**Computed shear modulus, Debye temperature and volume per atom of crystals that contain mercury**

Each row is one of 17 crystals that contain mercury. The columns hold shear modulus, Debye temperature and volume per atom. The values come from Stillinger-Weber calculations run in LAMMPS 22 Jul 2025.

| crystal | shear modulus (GPa) | elastic Debye temperature (K) | volume per atom (Å³) |
|---|---|---|---|
| Cd2Hg2Se3S (Pm) | 26 | 217.3 | 27.2 |
| Zn2CdHgTe2Se2 (Pc) | 23 | 210.4 | 28.1 |
| Zn2HgS3 (P3m1) | 27 | 266.6 | 21.5 |
| ZnHg3Se2S2 (Pm) | 24 | 204.3 | 25.2 |
| Hg6SeS5 (P3m1) | 23 | 195.6 | 25.6 |
| Zn2HgTe3 (P1) | 14 | 157.1 | 28.4 |
| ZnCd2HgTe4 (P-4m2) | 18 | 176.8 | 32.4 |
| Cd2Hg2SeS3 (P3m1) | 30 | 241.5 | 25.7 |
| ZnHg2SeS2 (Cm) | 23 | 212.2 | 24.2 |
| ZnCdHgTe3 (Imm2) | 18 | 172.7 | 31.9 |
| ZnCd4HgTe6 (Pm) | 19 | 182.5 | 32.9 |
| ZnCd4HgS6 (Cm) | 35 | 296.1 | 24.0 |
| Cd4HgSe5 (I-4m2) | 28 | 233.4 | 27.8 |
| Zn3Cd6HgTe8Se2 (C2) | 21 | 197.6 | 30.9 |
| Cd3HgTe3S (Pm) | 21 | 191.6 | 31.5 |
| Zn5HgS6 (Pm) | 26 | 282.9 | 20.7 |
| Zn3CdHgSe5 (Imm2) | 26 | 237.0 | 24.7 |

The volume per atom ranges from 20.7 Å³ for Zn5HgS6 to 32.9 Å³ for ZnCd4HgTe6. A larger volume per atom tends to go with a lower Debye temperature. Cd2Hg2SeS3 and ZnHg2SeS2 are one exception to this. The volume per atom of Cd2Hg2SeS3 is larger (25.7 Å³ against 24.2 Å³). Its Debye temperature is higher (241.5 K against 212.2 K). ZnHg2SeS2 and ZnCd4HgS6 have nearly the same volume per atom, 24.2 Å³ and 24.0 Å³. Their Debye temperatures differ clearly, at 212.2 K and 296.1 K. For the 7 crystals that contain tellurium, the volume per atom averages 30.9 Å³. For all others it averages 24.7 Å³.